# Results for crystals that contain iron: maximum atomic spin moment and degree of spin polarisation near the Fermi level

For 8 crystals that contain iron, the maximum atomic spin moment and degree of spin polarisation near the Fermi level were calculated with PBE, using FLEUR MaX-R8.1. The values are collected below. Structural relaxation was done first, with PBEsol, and the calculations here were run on the resulting structures. The mean atomic mass needs no calculation of the crystal. It is fixed by the chemical formula.

| crystal | max. spin moment of an atom (μB) | degree of spin polarisation (%) | mean atomic mass (u) |
|---|---|---|---|
| MnFe2Ni3 (Pmmm) | 2.446 | 28.19 | 57.1 |
| FeCo2 (P-3m1) | 2.353 | 49.22 | 57.9 |
| FeCo2Cu (P4/mmm) | 2.682 | 50.21 | 59.3 |
| Fe2Ni2CuPt3 (Pmmm) | 3.077 | 54.91 | 109.7 |
| Fe2Ni2Pt (R-3m) | 2.730 | 57.27 | 84.8 |
| BaZrFe2O6 (P4/mmm) | 2.182 | 62.12 | 43.6 |
| FeCoNi2 (R-3m) | 2.403 | 62.44 | 58.0 |
| FeCo6Ni (Pm) | 2.486 | 68.87 | 58.5 |

The largest maximum atomic spin moment in the set belongs to Fe2Ni2CuPt3 at 3.077 μB, the smallest to BaZrFe2O6 at 2.182 μB. In most cases a crystal whose mean atomic mass is higher than another's also has a maximum atomic spin moment that is larger. FeCo2 and MnFe2Ni3 go the other way. Although the mean atomic mass of FeCo2 is higher (57.9 u versus 57.1 u), its maximum atomic spin moment of 2.353 μB is smaller than the 2.446 μB found for MnFe2Ni3.